This memo collects calculated minimum direct gap and effective electron mass for 9 crystals of space group R-3m. The calculations were run with GLLB-SC in GPAW. Structural relaxation was done in advance with r2SCAN, and these calculations start from the relaxed structures. The mean atomic mass in the table is not a result of the calculations. It follows directly from the formula.

```
crystal  minimum direct gap (eV)  mean atomic mass (u)  electron mass (mₑ)
TlBiS2                       1.3                   119                 0.2
YCuO2                        5.4                    46                 0.8
Ge5SnN8                      2.4                    42                 0.2
ZnGeN2                       2.1                    42                 0.3
Ca2NCl                       4.9                    32                 0.6
ZnSiN2                       4.5                    30                 0.4
B6Sb                         3.2                    27                 0.2
ZnCN2                        4.8                    26                 0.7
B6P                          3.8                    14                 0.4
```

In most cases, a larger effective electron mass goes together with a larger minimum direct gap. Compare ZnGeN2 and B6Sb: the effective electron mass is larger for ZnGeN2 (0.3 mₑ as opposed to 0.2 mₑ), yet the minimum direct gap of ZnGeN2 is smaller, at 2.1 eV against 3.2 eV.

The largest minimum direct gap in the table belongs to YCuO2 (5.4 eV), and the smallest belongs to TlBiS2 (1.3 eV). For ZnCN2 4.8 eV, ZnSiN2 4.5 eV, ZnGeN2 2.1 eV, where a single element moves down its group, the minimum direct gap goes down at each step.